### Computed Fermi velocity, density and mean nearest-neighbour distance for crystals that contain rhodium

Calculations with SCAN in GPAW 26.7.0 have now been completed for 9 crystals that contain rhodium, and the table presents the resulting Fermi velocity, density and mean nearest-neighbour distance. The mean atomic mass listed in the table is not a result of the calculations but follows directly from the chemical formula.

\begin{tabular}{lrrrrr}
\hline
crystal & structure & mean Fermi velocity (×10⁵ m/s) & mean atomic mass (u) & density (g/cm³) & mean nearest-neighbour distance (Å) \\
\hline
Li2GaRh & F-43m & 8.3 & 46.6 & 6.0 & 2.56 \\
Li2AlRh & F-43m & 8.3 & 35.9 & 4.6 & 2.57 \\
Li2InRh & F-43m & 8.0 & 57.9 & 6.3 & 2.70 \\
Cd2AgRh & Heusler & 7.6 & 108.9 & 10.6 & 2.81 \\
AlRh & CsCl type & 5.4 & 64.9 & 8.2 & 2.57 \\
RhRu & WC type & 4.9 & 102.0 & 12.5 & 2.65 \\
RhRu & P-3m1 & 4.8 & 102.0 & 12.5 & 2.61 \\
TiRh & P4/mmm & 3.7 & 75.4 & 8.5 & 2.68 \\
FeRh & CsCl type & 3.3 & 79.4 & 9.9 & 2.59 \\
\hline
\end{tabular}

A higher density is, for the most part, accompanied by a lower Fermi velocity. RhRu (WC type) and FeRh form an exception: the higher density belongs to RhRu (WC type) (12.5 g/cm³, compared with 9.9 g/cm³), whereas its Fermi velocity (4.9 ×10⁵ m/s) is higher than that of FeRh (3.3 ×10⁵ m/s). Averaged over the 3 crystals that contain lithium, the Fermi velocity is 8.2 ×10⁵ m/s. For the remaining crystals the mean is 5.0 ×10⁵ m/s.